Table of volumes per atom for crystals of space group P-43m

The volumes per atom of 15 crystals of space group P-43m were calculated with PBE, using VASP, and are given in the table. Mean atomic mass is not a calculated result. It follows from the formula.

\begin{tabular}{lrr}
\hline
crystal & volume per atom (Å³) & mean atomic mass (u) \\
\hline
AlH5 & 6.8 & 5 \\
Si4Cl & 20.8 & 30 \\
Si3Sn4 & 29.9 & 80 \\
Cd3HgSe4 & 30.1 & 107 \\
BeAl7 & 25.1 & 25 \\
Si7B & 18.2 & 26 \\
Ga4SbAs3 & 25.3 & 78 \\
Ga4BiSb3 & 30.9 & 107 \\
MoB3P4 & 14.1 & 32 \\
Ga4P & 20.9 & 62 \\
Mo3P4 & 17.4 & 59 \\
Ge7Sn & 25.5 & 78 \\
Sr3Sc4Ta & 33.1 & 78 \\
Zn3CdTe4 & 31.1 & 102 \\
MgCd3S4 & 25.3 & 61 \\
\hline
\end{tabular}

On the whole, volume per atom follows mean atomic mass: the higher the mean atomic mass, the larger the volume per atom, with exceptions. One exception: the mean atomic mass of Mo3P4 is higher than that of BeAl7, 59 u against 25 u, yet its volume per atom, 17.4 Å³, is smaller than 25.1 Å³. A further exception is Cd3HgSe4 versus Sr3Sc4Ta. Despite the higher mean atomic mass of Cd3HgSe4, 107 u against 78 u, its volume per atom is smaller, 30.1 Å³ against 33.1 Å³.